Ran 11 crystals of space group Fmmm that contain tungsten in the unnamed code with PBEsol. The table lists the resulting density of states near the Fermi level and lattice parameter a.

```
crystal  DOS within 0.2 eV of the Fermi level (states/eV per atom)  a (Å)
TaW2Si6                                                       0.26  4.556
NbW2Si6                                                       0.27  4.554
VW2Si6                                                        0.31  4.493
TaW2                                                          0.44  3.183
TaW6                                                          0.39  3.167
AlW2                                                          0.54  3.152
W4Mo                                                          0.48  3.149
W5Mo2                                                         0.53  3.145
W3Mo2                                                         0.54  3.143
TiW2                                                          0.98  3.139
WMo2                                                          0.57  3.137
```

TiW2 has the highest density of states near the Fermi level in the table, 0.98 states/eV per atom. TaW2Si6 has the lowest, 0.26 states/eV per atom. Most crystals here follow one pattern. The higher the density of states near the Fermi level, the smaller the lattice parameter a. A few break it. One case that does not fit: AlW2 against W5Mo2. The density of states near the Fermi level of AlW2 is higher (0.54 states/eV per atom against 0.53 states/eV per atom). Its lattice parameter a is larger (3.152 Å against 3.145 Å). Split the table. The 3 crystals that contain silicon have a mean density of states near the Fermi level of 0.28 states/eV per atom. The remaining ones have 0.56 states/eV per atom.